This table gives calculated surface energy, band gap and mean nearest-neighbour distance of 16 films with (100) faces. The calculations were done with r2SCAN+D4 in the unnamed code.

```
crystal          crystal structure    film  surface energy (J/m²)  band gap (eV)  mean nearest-neighbour distance (Å)
Ba2Cu2O3(100)                 C2/m   6.5 Å                   0.62            2.0                                1.970
Ga2AgAsSe2(100)              I-4m2   6.0 Å                   0.67            0.0                                2.441
InAg2BS4(100)                  I-4   8.3 Å                   0.83            1.5                                2.117
Ag2S3(100)                    Fdd2   6.0 Å                   0.54            1.1                                2.218
Zn2GaNO2(100)               Cmc2_1   9.6 Å                   1.14            1.9                                1.905
Al2BN3(100)                 Cmc2_1   8.9 Å                   3.12            3.2                                1.681
KAuS(100)                     Cmcm   6.3 Å                   0.28            2.5                                2.599
ThSiO4(100)               I4_1/amd  10.7 Å                   1.04            4.9                                1.744
Sr2As(100)                  I4/mmm   9.5 Å                   0.44            0.0                                3.160
LaInO(100)                  P4/nmm  10.1 Å                   0.71            0.0                                2.514
KAg2AsO4(100)                I-42m   5.9 Å                   0.51            1.3                                1.946
Ga5AsP3N(100)                 Imm2   3.8 Å                   0.77            0.9                                2.174
Ba2Sr2P2O(100)              I4/mmm   7.2 Å                   0.97            0.0                                2.760
Th2Ga(100)                  I4/mcm  11.2 Å                   1.69            0.0                                3.054
LaBiTeO2(100)                 I4mm   4.0 Å                   0.73            1.9                                2.347
MgZn4O5(100)                  C2/m   8.7 Å                   2.48            0.0                                1.974
```

Band gap and mean nearest-neighbour distance mostly change in opposite directions, with larger band gaps going along with smaller mean nearest-neighbour distances. The trend does not always hold. KAuS(100) has a larger band gap than MgZn4O5(100) (2.5 eV against 0.0 eV), yet its mean nearest-neighbour distance is larger: 2.599 Å compared with 1.974 Å.